I ran PBEsol calculations in VASP for 7 point defects in crystals that contain vanadium, and the table gives the resulting density of states near the Fermi level, maximum shift of a host atom, maximum atomic spin moment and outward shift of the neighbours.

| crystal | crystal structure | defect | DOS within 0.4 eV of the Fermi level (states/eV per atom) | max. shift of a host atom (Å) | max. spin moment of an atom (μB) | mean outward shift of neighbours (Å) |
|---|---|---|---|---|---|---|
| VZn3 | Cu3Au type | Zn vacancy, cell of 31 atoms | 0.6 | 0.06 | 0.6 | −0.03 |
| NbV2WO8 | Cmm2 | W-on-V antisite (site 1 of 2), cell of 24 atoms | 0.4 | 0.10 | 1.5 | 0.01 |
| VCr2O4 | spinel | V vacancy, cell of 27 atoms | 0.3 | 0.13 | 2.9 | 0.13 |
| Hf2TiVO8 | Cmm2 | V-on-Hf antisite (site 2 of 2), cell of 24 atoms | 0.3 | 0.15 | 1.1 | −0.09 |
| HfTiVN3 | P3m1 | Hf vacancy, cell of 23 atoms | 0.4 | 0.19 | 0.0 | 0.03 |
| NbVO4 | P-42_1m | V vacancy, cell of 23 atoms | 0.3 | 0.28 | 1.2 | 0.17 |
| VAlHN2 | P-6m2 | V-on-Al antisite, +2% biaxial strain in the (0001) plane, cell of 35 atoms | 0.3 | 0.29 | 0.8 | −0.04 |

The V-on-Al antisite in VAlHN2 had the largest maximum shift of a host atom in the table (0.29 Å), and the Zn vacancy in VZn3 had the smallest maximum shift of a host atom (0.06 Å). The density of states near the Fermi level and the maximum shift of a host atom tended to move in opposite directions: where the density of states near the Fermi level was higher, the maximum shift of a host atom was mostly smaller. This did not hold for the Hf vacancy in HfTiVN3 compared with the V vacancy in VCr2O4. With a higher density of states near the Fermi level of 0.4 states/eV per atom against 0.3 states/eV per atom, the Hf vacancy in HfTiVN3 still had a larger maximum shift of a host atom, 0.19 Å against 0.13 Å.